The table lists the Fermi velocity, mean nearest-neighbour distance and density of 10 crystals that contain indium. The values were calculated with r2SCAN in GPAW. The mean atomic mass depends only on the formula. The calculations do not affect it.

```
crystal,mean Fermi velocity (×10⁵ m/s),mean nearest-neighbour distance (Å),mean atomic mass (u),density (g/cm³)
InAuBi (half-Heusler),8.4,2.961,173.59,10.8
InAg (WC type),11.8,2.961,111.34,9.0
LiInPtSn (F-43m),9.2,2.866,108.89,10.0
In2SbN (P-4m2),4.6,2.389,91.35,6.4
ZnIn (CsCl type),16.5,2.990,90.10,7.3
LiIn2Pd (Heusler),11.1,2.838,85.75,8.1
InS (zinc blende),4.7,2.700,73.44,4.0
AlInAs2 (P-3m1),6.1,2.699,72.91,5.9
Li2InRh (F-43m),7.9,2.719,57.90,6.2
Ca2LiIn (Heusler),3.8,3.341,50.48,2.9
```

- Crystals with a higher Fermi velocity mostly have a higher density as well.
- The tendency does not hold for ZnIn and InAuBi. The Fermi velocity of ZnIn is higher: 16.5 ×10⁵ m/s against 8.4 ×10⁵ m/s. But its density is lower: 7.3 g/cm³ against 10.8 g/cm³.
- Among these crystals, the Fermi velocity is highest for ZnIn and lowest for Ca2LiIn. The values are 16.5 ×10⁵ m/s and 3.8 ×10⁵ m/s.